# Maximum zone-centre phonon frequency without LO shift, minimum optical phonon frequency and formation energy for a set of crystals of space group I4/mmm

The table lists the maximum zone-centre phonon frequency without LO shift, minimum optical phonon frequency and formation energy of 6 crystals of space group I4/mmm, calculated with MACE-MPA-0 in MACE 0.3.16.

```
crystal,"max. phonon at Γ, no LO shift (cm⁻¹)",min. optical phonon at Γ (cm⁻¹),formation energy (eV/atom)
MgReBiSb,218.0,-95.32,0.37
VAl3,329.8,197.73,-0.27
Cs5Sr2As3,121.9,29.80,-0.53
TaNb4N5,555.5,17.11,-0.96
Sr2SiO4,578.9,140.91,-2.95
Y2MgO4,808.0,-102.86,-3.22
```

Where the formation energy is higher, the maximum zone-centre phonon frequency without LO shift tends to be lower. Compare MgReBiSb and Cs5Sr2As3: MgReBiSb has the higher formation energy (0.37 eV/atom, -0.53 eV/atom), but the higher maximum zone-centre phonon frequency without LO shift (218.0 cm⁻¹, 121.9 cm⁻¹). Of these, MgReBiSb has the highest formation energy (0.37 eV/atom) and Y2MgO4 the lowest formation energy (-3.22 eV/atom).

Read each negative value in the table as an imaginary frequency. If one appears, the structure is not stable as given.